### The mean nearest-neighbour distances of crystals of space group P4/mmm

My calculations with AM05 in Quantum ESPRESSO 7.5 gave the mean nearest-neighbour distances of the 9 crystals of space group P4/mmm shown in the table. Unlike the other columns, the mean atomic mass comes from the formula and not from the calculations.

```
crystal    mean atomic mass (u)  mean nearest-neighbour distance (Å)
SrCa                         64                               4.0370
Pb2TeSe                     155                               3.1529
RbNaF2                       37                               2.6674
Ca6SiSnO2                    42                               2.5577
NiRuSi2                      54                               2.4500
LaYAl2O6                     38                               2.0096
BaZrAl2O6                    38                               2.0020
SrZrAl2O6                    33                               1.9828
CaZrAl2O6                    28                               1.9716
```

There is a rough trend in the table. The crystals with a higher mean atomic mass usually also have a larger mean nearest-neighbour distance. An example that breaks the pattern is NiRuSi2 compared with RbNaF2. Its mean atomic mass (54 u) is higher than that of RbNaF2 (37 u), and still its mean nearest-neighbour distance (2.4500 Å) is smaller than the 2.6674 Å of RbNaF2.

At the top of the range for mean nearest-neighbour distance is SrCa with 4.0370 Å, and at the bottom is CaZrAl2O6 with 1.9716 Å. The mean nearest-neighbour distance increases steadily through the series CaZrAl2O6 1.9716 Å, SrZrAl2O6 1.9828 Å, BaZrAl2O6 2.0020 Å, in which one element is swapped for the next heavier one in the same group.